SevenNet 0.13.0 was used to calculate the energy above the bulk and mean nearest-neighbour distance of 15 sheets that contain selenium with SevenNet-l3i5+D3(BJ), and the results were entered in the table.

```
crystal	form	energy above the bulk (J/m²)	mean nearest-neighbour distance (Å)
ZrHfSeS5	2 layers	0.35	2.38
WSeS	5 layers	0.61	2.46
W2Se3S	single layer	0.55	2.48
Ga6TeSe5	2 layers	0.30	2.48
PtSnSe2S2	3 layers	0.48	2.49
WSe2	2 layers	0.59	2.54
Al2TeSe	4 layers	0.24	2.56
WMoTeSe3	2 layers	0.64	2.57
GaInSe2	single layer	0.29	2.57
HfSeS	4 layers	0.43	2.59
HfSn2Se5S	single layer	0.37	2.65
Bi2Sb2Se3S3	single layer	0.41	2.79
Bi2SeS2	single layer	0.34	2.80
BiSbTeSe2	2 layers	0.40	2.91
BiSb3Te4Se2	single layer	0.46	2.93
```

No clear relation between the mean nearest-neighbour distance and the energy above the bulk appeared in this table.